**Calculated values of change in volume per atom and distance to the site's neighbours for point defects in crystals that contain oxygen**

The change in volume per atom and distance to the site's neighbours of 7 point defects in crystals that contain oxygen were computed at the MACE-MPA-0 level with MACE. The table below gives the results.

| crystal | crystal structure | defect | change in volume (%) | mean distance to neighbours (Å) |
|---|---|---|---|---|
| HfO2 | rutile | 6.25% F | 1.05 | 2.273 |
| MgZnO2 | P3m1 | Al-doped, cell of 36 atoms | -0.40 | 1.812 |
| ZrO2 | C2/m | 12.5% Y | 2.97 | 2.287 |
| CaLa2SnO6 | R-3 | Bi-doped, cell of 40 atoms | 4.15 | 2.291 |
| SnO2 | I4_1/amd | P-doped, cell of 30 atoms | 3.82 | 2.367 |
| HfSiO4 | I4_1/amd | Mn-doped, cell of 36 atoms | -0.74 | 2.242 |
| Ir3RuO8 | Cmmm | 6.25% F | 0.64 | 2.108 |

A larger distance to the site's neighbours tended to go with a larger change in volume per atom. An exception appeared between P-doped SnO2 and Bi-doped CaLa2SnO6. The distance to the site's neighbours was 2.367 Å for P-doped SnO2 and 2.291 Å for Bi-doped CaLa2SnO6, but the change in volume per atom was 3.82 % and 4.15 %, so the change in volume per atom of P-doped SnO2 was smaller. The largest distance to the site's neighbours in the table belonged to P-doped SnO2 (2.367 Å), the smallest to Al-doped MgZnO2 (1.812 Å). HfO2 with 6.25% F and Bi-doped CaLa2SnO6 had nearly the same distance to the site's neighbours (2.273 Å and 2.291 Å) but clearly different changes in volume per atom (1.05 % and 4.15 %).